### Comparing crystals that contain scandium by formation energy, mean nearest-neighbour distance and minimum direct gap

Below you will find 16 crystals that contain scandium. Their formation energy, mean nearest-neighbour distance and minimum direct gap were calculated with r2SCAN+D3(BJ), and the unnamed code was the program used. The mean atomic mass in the table is not a calculated result. It follows directly from the chemical formula.

| crystal | formation energy (eV/atom) | mean nearest-neighbour distance (Å) | mean atomic mass (u) | minimum direct gap (eV) |
|---|---|---|---|---|
| ScInTe3 (P3m1) | -0.721 | 2.8036 | 108.52 | 0.826 |
| ScGaAu2Se4 (P-3m1) | -0.750 | 2.4528 | 103.06 | 0.428 |
| Sc4TeSeC2 (R3m) | -0.762 | 2.2704 | 51.30 | 0.703 |
| ScSiTe3 (P-31m) | -0.814 | 2.5543 | 91.17 | 1.200 |
| ScSiSe3 (R-3) | -1.229 | 2.3660 | 61.99 | 1.589 |
| ScInS3 (P3m1) | -1.371 | 2.4600 | 51.19 | 2.008 |
| ScSiS3 (P-31m) | -1.483 | 2.2340 | 33.84 | 1.348 |
| YSc2InN4 (I-4m2) | -1.587 | 2.2444 | 43.71 | 1.162 |
| Sc2Se3 (C2/m) | -1.940 | 2.6261 | 65.37 | 1.217 |
| ScGaCu2O4 (P-3m1) | -2.031 | 1.8827 | 38.22 | 2.123 |
| ScAuF4 (Cmmm) | -2.815 | 2.0741 | 52.99 | 1.372 |
| Sc2ReO5 (P4/n) | -2.925 | 1.9774 | 44.51 | 0.988 |
| BaScIO2 (Cmcm) | -3.079 | 2.4618 | 68.24 | 3.547 |
| ScTaO4 (C2/c) | -3.466 | 1.9354 | 48.32 | 4.430 |
| ScTaO4 (P2/c) | -3.511 | 1.9486 | 48.32 | 4.705 |
| Sc2O3 (C2/m) | -3.833 | 2.0264 | 27.58 | 4.512 |

Among these crystals, ScInTe3 has the largest mean nearest-neighbour distance (2.8036 Å). The smallest value, 1.8827 Å, is found for ScGaCu2O4. As a general pattern, the mean nearest-neighbour distance tends to be larger where the mean atomic mass is higher. Some crystals may not follow it. Exceptions do occur, such as ScTaO4 (C2/c) compared with ScSiS3. With 48.32 u against 33.84 u, ScTaO4 (C2/c) has the higher mean atomic mass, but its mean nearest-neighbour distance (1.9354 Å) is smaller than that of ScSiS3 (2.2340 Å).